For 6 crystals that contain fluorine, the table gives the minimum direct gap, maximum zone-centre phonon frequency without LO shift, shear modulus and minimum optical phonon frequency as calculated with HSE06+D3(BJ) in the unnamed plane-wave code.

```
crystal,minimum direct gap (eV),"max. phonon at Γ, no LO shift (cm⁻¹)",shear modulus (GPa),min. optical phonon at Γ (cm⁻¹)
La2SeCl2F2 (R-3m),3.667,330.88,26,59.4
C4S3F4 (P-1),3.671,1580.71,3,29.1
SnAs2H22C16Br6F2 (P-1),3.060,3236.25,3,23.0
HgH4C3NF2 (P-1),4.000,3246.27,8,39.4
PH2SeC8F3 (P-1),2.169,3251.84,6,29.2
PH2C8OF3 (P-1),2.267,3254.24,5,30.5
```

The shear modulus and the minimum optical phonon frequency tend to increase together across the table. A counterexample is PH2SeC8F3, whose shear modulus of 6 GPa is higher than the 5 GPa of PH2C8OF3, while its minimum optical phonon frequency, 29.2 cm⁻¹, is lower than the 30.5 cm⁻¹ found for PH2C8OF3. Such calculations leave open whether each crystal here can actually be made, and a few are known only on paper.